Calculated density and volume per atom of crystals of space group P6/mmm that contain carbon

Calculations with PBE in VASP give the density and volume per atom of the 17 crystals of space group P6/mmm that contain carbon listed in the table below. One column stands apart: the mean atomic mass is fixed by the formula and is not a result of the calculations.

| crystal | mean atomic mass (u) | density (g/cm³) | volume per atom (Å³) |
|---|---|---|---|
| Na2C | 19.33 | 2.00 | 16.07 |
| Si2GeC3 | 27.47 | 2.45 | 18.62 |
| B3C | 11.11 | 2.51 | 7.36 |
| B2C | 11.21 | 2.58 | 7.22 |
| TiC3 | 20.98 | 2.79 | 12.47 |
| SrC8 | 20.41 | 2.87 | 11.82 |
| Ti4C3 | 32.50 | 3.33 | 16.19 |
| SrTiC2 | 39.88 | 3.48 | 19.04 |
| VCrC2 | 31.74 | 3.67 | 14.38 |
| Zr2NbC2 | 59.88 | 4.98 | 19.96 |
| HfB4C | 38.96 | 5.36 | 12.06 |
| ZrMo2C2 | 61.43 | 5.98 | 17.05 |
| Sn3C2 | 76.03 | 6.10 | 20.71 |
| CaLu2Pd3C3 | 82.81 | 6.12 | 22.49 |
| NbC2 | 38.98 | 7.15 | 9.05 |
| HfIrC2 | 98.68 | 9.63 | 17.02 |
| W3C2 | 115.11 | 11.08 | 17.25 |

On the whole, the mean atomic mass is higher where the volume per atom is larger. This is a tendency, not a strict law. Exceptions exist, and Na2C and NbC2 provide one. Although Na2C has the larger volume per atom of the two, 16.07 Å³ against 9.05 Å³, its mean atomic mass of 19.33 u is lower than that of NbC2, 38.98 u. The largest volume per atom in the table belongs to CaLu2Pd3C3 (22.49 Å³), the smallest to B2C (7.22 Å³). Taking the 3 crystals that contain boron on their own, we find a mean volume per atom of 8.88 Å³. For the remaining crystals the mean is 16.58 Å³.